Values of distance to the site's neighbours and substitution energy calculated for point defects in crystals that contain sulfur

The table lists the calculated distance to the site's neighbours and substitution energy of 13 point defects in crystals that contain sulfur. All values were obtained with PBE in CP2K 2026.2.

```
crystal    crystal structure                            defect  mean distance to neighbours (Å)  substitution energy (eV)
Na3AsS4                I-43m        Ge-doped, cell of 32 atoms                           2.2451                     -0.02
CdZnS2                 P-4m2        Al-doped, cell of 32 atoms                           2.3146                      0.08
Li2AlInS4                I-4        Ga-doped, cell of 32 atoms                           2.3204                     -0.33
IrS2                    Pa-3        Nb-doped, cell of 24 atoms                           2.4492                     -1.82
Ti2CuS4               spinel        In-doped, cell of 28 atoms                           2.4548                      0.65
ReMoTe2S2               Imm2        In-doped, cell of 24 atoms                           2.6841                      1.13
LiGaS2                 P-3m1        Br-doped, cell of 36 atoms                           2.7822                      0.22
PbSbS2Br                C2/m         P-doped, cell of 30 atoms                           2.7832                      1.59
ZrSO                  P4/nmm        Se-doped, cell of 24 atoms                           2.9520                      0.62
Pb3SeS2               I4/mmm         P-doped, cell of 30 atoms                           2.9587                      1.78
PbS                rock salt        As-doped, cell of 32 atoms                           2.9842                      1.44
HfSeS                      –  I-doped, sheet, cell of 27 atoms                           3.0267                      0.59
Lu4P2S3                P-6m2        Ge-doped, cell of 27 atoms                           3.1177                      1.19
```

Where the substitution energy is higher, the distance to the site's neighbours is mostly larger too. This trend is not followed by P-doped PbSbS2Br and I-doped HfSeS. For P-doped PbSbS2Br, the substitution energy is 1.59 eV and the distance to the site's neighbours is 2.7832 Å, while for I-doped HfSeS they are 0.59 eV and 3.0267 Å. Thus the substitution energy of P-doped PbSbS2Br is higher, but its distance to the site's neighbours is smaller. An additional case in which the trend is not obeyed is given by P-doped Pb3SeS2 and Ge-doped Lu4P2S3. Of the two, the higher substitution energy is found for P-doped Pb3SeS2, at 1.78 eV versus 1.19 eV, while the distance to the site's neighbours of P-doped Pb3SeS2 is smaller, at 2.9587 Å versus 3.1177 Å. A mean substitution energy of 1.60 eV is obtained for the 3 crystals that contain lead, compared with 0.23 eV for the rest. The highest substitution energy in the table is found for P-doped Pb3SeS2, at 1.78 eV, and the lowest for Nb-doped IrS2, at -1.82 eV. Defect energies are reported for neutral defects, with atoms exchanged with the pure elements.